Table of density and shear modulus for crystals that contain bismuth

For 11 crystals that contain bismuth, the density and shear modulus were calculated with SevenNet-0, using SevenNet 0.13.0, and are given in the following table. The mean atomic mass is determined by the formula alone and requires no calculation.

\begin{tabular}{lrrrr}
\hline
crystal & structure & density (g/cm³) & mean atomic mass (u) & shear modulus (GPa) \\
\hline
HfPtBi & I4mm & 13.958 & 194.18 & 22.2 \\
AuBi2 & fluorite & 11.552 & 204.98 & 9.5 \\
LuY2Bi3O9 & P31m & 8.500 & 74.91 & 31.5 \\
YBiO3 & P3m1 & 7.730 & 69.18 & 33.6 \\
Sr2Pd4BiAsP2 & Amm2 & 7.458 & 94.68 & 15.9 \\
KSrHfBiO6 & P4\_2/mmc & 6.867 & 61.02 & 79.3 \\
Ca3In2Bi4 & Pnnm & 6.632 & 131.75 & 9.0 \\
SrLaBi & Imm2 & 6.495 & 145.17 & 11.4 \\
CsRbBi2F8 & P2/m & 5.566 & 65.69 & 18.0 \\
Y4NbBi2SbSe14 & C2/m & 5.547 & 95.17 & 13.2 \\
Be6BiAsP2 & Fmm2 & 4.413 & 39.99 & 25.0 \\
\hline
\end{tabular}

The shear modulus ranges from 9.0 GPa for Ca3In2Bi4 to 79.3 GPa for KSrHfBiO6. Crystals with a higher mean atomic mass tend to have a lower shear modulus. Of HfPtBi and Y4NbBi2SbSe14, it is HfPtBi that has the higher mean atomic mass (194.18 u, against 95.17 u for Y4NbBi2SbSe14). Its shear modulus, however, is higher: 22.2 GPa against 13.2 GPa.